# Calculated maximum atomic spin moments for a set of crystals that contain germanium

Listed below are 10 crystals that contain germanium together with their maximum atomic spin moments. These quantities were computed with optB88-vdW, and the calculations were run in SIESTA. Prior to these calculations, the structures were relaxed with PBEsol. The mean atomic mass requires no calculation of the crystal, since it is fixed by the chemical formula.

```
crystal,structure,mean atomic mass (u),max. spin moment of an atom (μB)
Co2NiPtSi2Ge2,P4mm,71.63,0.276
Co2NiPtSi2Ge2,Pmm2,71.63,0.412
CoPdGe,P4/nmm,79.33,0.434
Co3Pd3Si2Ge,Pm,69.43,0.958
Mn3Co2IrGe6,Cmmm,75.89,1.904
Mn3Co2PtGe6,Cmmm,76.13,2.007
Mn2CoRuGe2,P-6m2,69.19,2.507
Mn2ZnCoGe2,P-6m2,63.24,2.556
Mn2CoIrGe2,P-6m2,84.38,2.693
Mn2CoRhGe2,P-6m2,69.50,2.723
```

The mean atomic mass does not follow the maximum atomic spin moment in any recognizable way across the crystals listed.